Calculated quantities: effective electron mass and band gap. Set: 10 crystals of three elements. Method: optB88-vdW. Program: CP2K. Atomic positions and cell parameters were taken from a preceding r2SCAN+D3(BJ) relaxation. The mean atomic mass follows from the chemical formula and is therefore not an output of the calculations.

\begin{tabular}{lrrrr}
\hline
crystal & structure & electron mass (mₑ) & mean atomic mass (u) & band gap (eV) \\
\hline
WAsBr & P6\_3mc & 0.50 & 112.89 & 0.7 \\
Ga5InTe6 & Cm & 0.18 & 102.42 & 0.9 \\
W3Se2S4 & Cm & 0.58 & 93.08 & 1.0 \\
Ga3InSe4 & Cm & 0.10 & 79.98 & 0.6 \\
HfSnS4 & P-3m1 & 0.46 & 70.91 & 1.1 \\
BaPbF4 & P4/nmm & 0.59 & 70.09 & 4.2 \\
Sb2S2O & C2/m & 0.38 & 64.73 & 1.2 \\
SrPbF4 & P4/nmm & 0.62 & 61.80 & 4.2 \\
Zr2HfS6 & P-3m1 & 0.65 & 61.48 & 0.9 \\
CaPbF4 & P4/nmm & 0.63 & 53.88 & 4.1 \\
\hline
\end{tabular}

Effective electron mass and mean atomic mass tend to move in opposite directions in this table. The tendency does not hold for WAsBr compared with Ga3InSe4. Although the effective electron mass of WAsBr is larger (0.50 mₑ against 0.10 mₑ), its mean atomic mass, 112.89 u, is higher than the 79.98 u of Ga3InSe4.